We begin with a table of 6 crystals that contain palladium. It shows the static permittivity and effective electron mass of each crystal, calculated in VASP 6.6.1 with PBE.

| crystal | static relative permittivity | electron mass (mₑ) |
|---|---|---|
| Mg4PdO6 (R-3c) | 19.8 | 0.565 |
| Ca4PdO6 (R-3c) | 18.9 | 1.726 |
| Li2PdS2 (Immm) | 16.6 | 0.393 |
| BaLiPdH3 (P6_3/mmc) | 15.5 | 0.412 |
| Rb2PdCl6 (Fm-3m) | 7.1 | 0.860 |
| Cs2PdCl6 (Fm-3m) | 6.0 | 1.113 |

Knowing the effective electron mass of a crystal in this table does not allow a reliable guess at its static permittivity. The static permittivity ranges from 6.0 for Cs2PdCl6 to 19.8 for Mg4PdO6.